The following table holds calculated distance to the site's neighbours and substitution energy for 10 copper-doped crystals. We run all calculations with PET-OMat-S in UPET.

```
crystal      crystal structure                             defect  mean distance to neighbours (Å)  substitution energy (eV)
Li4NiHg2Sn                 R3m         Cu-doped, cell of 32 atoms                             2.73                      -0.1
Ba3Zn2Au2P4              P-3m1         Cu-doped, cell of 44 atoms                             2.56                       0.6
Ni8Si3Ge5                   Pm         Cu-doped, cell of 32 atoms                             2.49                       1.0
ZnHgS2                     R3m         Cu-doped, cell of 28 atoms                             2.35                       1.4
RuReB4                   P-6m2         Cu-doped, cell of 24 atoms                             2.23                       2.5
FeNiB2                    Amm2         Cu-doped, cell of 24 atoms                             2.22                       1.4
Ti2ZnCdO6                   R3         Cu-doped, cell of 40 atoms                             2.21                       2.2
Mg2SiSnN4                  I-4         Cu-doped, cell of 32 atoms                             2.12                       3.2
GaN                zinc blende         Cu-doped, cell of 32 atoms                             2.01                       4.0
Sn3PbO4                      –  Cu-doped, sheet, cell of 32 atoms                             1.95                       1.5
```

Cu-doped Li4NiHg2Sn shows the largest distance to the site's neighbours in the table, at 2.73 Å, while Cu-doped Sn3PbO4 has the smallest, at 1.95 Å. As a rule, where the distance to the site's neighbours is larger, the substitution energy is lower. The tendency does not hold for Cu-doped RuReB4 and Cu-doped Sn3PbO4. With 2.23 Å against 1.95 Å, Cu-doped RuReB4 has the larger distance to the site's neighbours, yet its substitution energy (2.5 eV) is higher than that of Cu-doped Sn3PbO4 (1.5 eV). A mean distance to the site's neighbours of 2.48 Å holds for the 3 crystals that contain nickel, against 2.20 Å for the remaining ones.